For 10 films that contain arsenic, the mean nearest-neighbour distance and surface energy were obtained from SevenNet-l3i5 calculations carried out in SevenNet 0.13.0, and the results are compiled below.

<table>
<tr><th>crystal</th><th>crystal structure</th><th>film</th><th>mean nearest-neighbour distance (Å)</th><th>surface energy (J/m²)</th></tr>
<tr><td>GaTlAsP(11-20)</td><td>R3m</td><td>4.1 Å</td><td>2.42</td><td>0.3</td></tr>
<tr><td>PbAs2O6(11-20)</td><td>P-31m</td><td>5.0 Å</td><td>1.83</td><td>0.4</td></tr>
<tr><td>AlGa2As3(11-20)</td><td>P3m1</td><td>4.1 Å</td><td>2.42</td><td>0.5</td></tr>
<tr><td>Ga5AsP4(010)</td><td>Cm</td><td>3.9 Å</td><td>2.32</td><td>0.5</td></tr>
<tr><td>Al3In2As3P2(11-20)</td><td>R3m</td><td>6.2 Å</td><td>2.45</td><td>0.6</td></tr>
<tr><td>BaNi2AsP(100)</td><td>I4mm</td><td>4.0 Å</td><td>2.35</td><td>0.6</td></tr>
<tr><td>CoAs2O6(10-11)</td><td>P-31m</td><td>12.1 Å</td><td>1.86</td><td>0.7</td></tr>
<tr><td>Al2AsP(11-20)</td><td>R3m</td><td>5.9 Å</td><td>2.38</td><td>0.8</td></tr>
<tr><td>GaCo2As(001)</td><td>P2_1</td><td>9.4 Å</td><td>2.34</td><td>0.9</td></tr>
<tr><td>Co2AsP(010)</td><td>Pmn2_1</td><td>5.2 Å</td><td>2.26</td><td>1.6</td></tr>
</table>

With 1.6 J/m², the surface energy of Co2AsP(010) is the highest in the set. The lowest surface energy, 0.3 J/m², is calculated for GaTlAsP(11-20). No clear relation between mean nearest-neighbour distance and surface energy is apparent in this set.